This table collects calculated effective electron mass and band gap for 7 sheets that contain bismuth. The calculations were carried out in GPAW with LDA. The geometries come from an earlier relaxation with r2SCAN+D3(BJ).

| crystal | form | electron mass (mₑ) | band gap (eV) |
|---|---|---|---|
| BiBr3 | single layer | 0.548 | 2.9 |
| BiSbS2I2 | 2 layers | 0.290 | 1.5 |
| Bi3SbTe3Se3 | single layer | 0.099 | 0.8 |
| BiSb3Te5Se | single layer | 0.097 | 0.7 |
| BiSb5Te9 | 2 layers | 0.085 | 0.5 |
| Bi2Se3 | 3 layers | 0.093 | 0.4 |
| BiSb5Te7Se2 | 2 layers | 0.102 | 0.4 |

The mean band gap is 0.6 eV for the 4 crystals that contain selenium and 1.6 eV for all the others. In most cases a larger band gap goes with a larger effective electron mass. BiSb3Te5Se and BiSb5Te7Se2 are a case where the tendency fails, since BiSb3Te5Se has the larger band gap (0.7 eV compared with 0.4 eV) but an effective electron mass that is smaller (0.097 mₑ compared with 0.102 mₑ).